The following values of formation energy, Debye temperature, Young's modulus and mean nearest-neighbour distance were obtained from SevenNet-l3i5 calculations in SevenNet for 11 crystals that contain tantalum.

```
crystal	structure	formation energy (eV/atom)	elastic Debye temperature (K)	Young's modulus (GPa)	mean nearest-neighbour distance (Å)
ZrTa2Si9C12	P31m	-0.133	616.3	232	1.930
TaNbCrC3	I4mm	-0.270	605.5	389	2.124
Ta3VC4	Cmmm	-0.572	538.0	407	2.193
TaNbCN	C2	-0.613	528.2	365	2.246
Ti3TaCo8	R3m	-0.330	395.4	179	2.482
TaNbC	P3m1	-0.582	390.4	238	2.202
Li2TaNbS6	R-3	-0.936	336.0	78	2.463
Ta3S4	P6_3/m	-1.052	301.2	125	2.478
TiTaN2	P3m1	-1.144	298.5	101	1.974
Cs2TaNbO6	Pmm2	-2.482	292.6	80	2.141
TiTaAl2	Pmmm	-0.353	275.8	86	2.816
```

As a general tendency, the Debye temperature is higher where the formation energy is higher. One exception concerns TiTaAl2 and Li2TaNbS6. The formation energy is higher for TiTaAl2 (-0.353 eV/atom) than for Li2TaNbS6 (-0.936 eV/atom), while the Debye temperature of TiTaAl2, at 275.8 K, is lower than that of Li2TaNbS6, at 336.0 K. Although the formation energy of Ta3VC4 (-0.572 eV/atom) is close to that of TaNbC (-0.582 eV/atom), their Debye temperature differs clearly: 538.0 K against 390.4 K. The mean formation energy is -0.434 eV/atom for the 5 crystals that contain carbon and -1.050 eV/atom for the others. Not all of the crystals considered here are necessarily accessible, since calculations of this kind do not decide that, and some exist only on paper.